In the table below, 7 elemental crystals are listed together with their maximum lasting d-shell moment, quasiparticle mass enhancement, Sommerfeld coefficient and maximum instantaneous d-shell moment, which were calculated with PBEsol+DMFT using w2dynamics. The structures used here were obtained beforehand by relaxation with PBEsol. The calculations assume a paramagnet at 600 K.

```
crystal  structure  max. lasting moment of a d shell (μB)  mass enhancement  Sommerfeld coefficient γ (mJ/(K²·mol of atoms))  max. instantaneous moment of a d shell (μB)
Mo             fcc                                  0.099              1.13                                             3.31                                        1.769
Fe             hcp                                  0.314              1.53                                             4.22                                        1.847
Fe             fcc                                  0.595              1.87                                             7.25                                        1.908
Pd             hcp                                  0.137              1.29                                             7.58                                        0.732
Mn             bcc                                  1.011              2.24                                            12.21                                        2.203
Ni             fcc                                  0.314              2.23                                            21.97                                        1.039
Ni            R-3m                                  0.325              2.24                                            23.52                                        1.041
```

As a rule, the crystals with the larger quasiparticle mass enhancement are also those with the larger maximum lasting d-shell moment. An exception is found in Ni (fcc) and Fe (fcc): Ni (fcc) has the larger quasiparticle mass enhancement of the two (2.23 against 1.87), yet its maximum lasting d-shell moment is smaller than that of Fe (fcc) (0.314 μB against 0.595 μB).